## Computed effective hole mass, band gap and density of selected crystals of space group Imma that contain oxygen

Calculated values of effective hole mass, band gap and density are given below for 7 crystals of space group Imma that contain oxygen. All were obtained with PBEsol in VASP.

| crystal | hole mass (mₑ) | band gap (eV) | density (g/cm³) |
|---|---|---|---|
| SnPbO3 | 1.549 | 1.624 | 9.19 |
| BaZrPb2O7 | 0.988 | 0.549 | 7.86 |
| BaZrSn2O7 | 1.018 | 2.323 | 6.50 |
| BaZrTi2O7 | 0.689 | 2.465 | 5.41 |
| YAlO3 | 0.972 | 4.341 | 5.40 |
| SrTiO3 | 1.482 | 1.908 | 5.16 |
| ScZnAlO4 | 1.142 | 3.330 | 4.49 |

For SnPbO3, a density of 9.19 g/cm³ is obtained, the highest in the table. The lowest, 4.49 g/cm³, is obtained for ScZnAlO4. The density and the band gap tend to move in opposite directions, a higher density usually being accompanied by a smaller band gap. An exception is seen for BaZrTi2O7 and SrTiO3: BaZrTi2O7 has the higher density of the two (5.41 g/cm³ against 5.16 g/cm³), yet its band gap is larger (2.465 eV against 1.908 eV).